### Results for crystals of space group I-42d: band gap and effective hole mass

This table holds the calculated band gap and effective hole mass of 11 crystals of space group I-42d. The calculations were done in GPAW 26.7.0 at the GLLB-SC level. The crystal structures had been relaxed with r2SCAN before these calculations. No calculation is involved in the mean atomic mass. It is fixed by the formula.

| crystal | band gap (eV) | mean atomic mass (u) | hole mass (mₑ) |
|---|---|---|---|
| MgGeP2 | 2.522 | 40 | 0.326 |
| AlInP2 | 2.904 | 51 | 0.314 |
| AgGaS2 | 2.305 | 60 | 0.547 |
| SnS2 | 3.578 | 61 | 0.794 |
| MgGeAs2 | 1.613 | 62 | 0.204 |
| AlInAs2 | 1.630 | 73 | 0.188 |
| LiGaTe2 | 2.807 | 83 | 0.378 |
| GaAgSe2 | 1.112 | 84 | 0.237 |
| NaGaTe2 | 2.789 | 87 | 0.477 |
| InAlSb2 | 1.209 | 96 | 0.134 |
| GaAgTe2 | 0.805 | 108 | 0.141 |

In most cases, the crystal with the larger band gap also has the larger effective hole mass. An exception: AlInP2 has a band gap of 2.904 eV and AgGaS2 one of 2.305 eV, so the band gap of AlInP2 is larger. Even so, the effective hole mass of AlInP2 (0.314 mₑ) is smaller than that of AgGaS2 (0.547 mₑ).